Crystals of space group C2/m that contain copper: band gap, Poisson's ratio and maximum zone-centre phonon frequency without LO shift from calculation

Using PBEsol as implemented in the unnamed plane-wave code, we computed the band gap, Poisson's ratio and maximum zone-centre phonon frequency without LO shift of 12 crystals of space group C2/m that contain copper, and the table shows them side by side.

| crystal | band gap (eV) | Poisson's ratio | max. phonon at Γ, no LO shift (cm⁻¹) |
|---|---|---|---|
| LiCu7O4 | 0.9 | 0.46 | 749 |
| ScIn2Cu3O6 | 1.1 | 0.37 | 665 |
| Cs2CuAuO2 | 1.2 | 0.36 | 604 |
| NiCuPd2Sn4 | 0.0 | 0.36 | 236 |
| Ba2Cu2O3 | 1.8 | 0.34 | 769 |
| Al5Cu | 0.0 | 0.34 | 351 |
| Cs2InCuO2 | 0.0 | 0.33 | 554 |
| Al2CuRh | 0.0 | 0.33 | 375 |
| Co2CuBiO4 | 0.0 | 0.33 | 629 |
| Al3Cu | 0.0 | 0.32 | 360 |
| Co2NiCuSn4 | 0.0 | 0.32 | 251 |
| CaCu2Sn2 | 0.0 | 0.31 | 223 |

- Sorting the table by maximum zone-centre phonon frequency without LO shift reveals a broad trend: crystals with a higher maximum zone-centre phonon frequency without LO shift mostly have a larger band gap too.
- LiCu7O4 and Cs2CuAuO2 do not fit the pattern. The maximum zone-centre phonon frequency without LO shift of LiCu7O4, 749 cm⁻¹, is higher than that of Cs2CuAuO2, 604 cm⁻¹, but its band gap is smaller: 0.9 eV versus 1.2 eV.
- Among the 6 crystals that contain oxygen, the mean maximum zone-centre phonon frequency without LO shift is 662 cm⁻¹, compared with 299 cm⁻¹ among the others.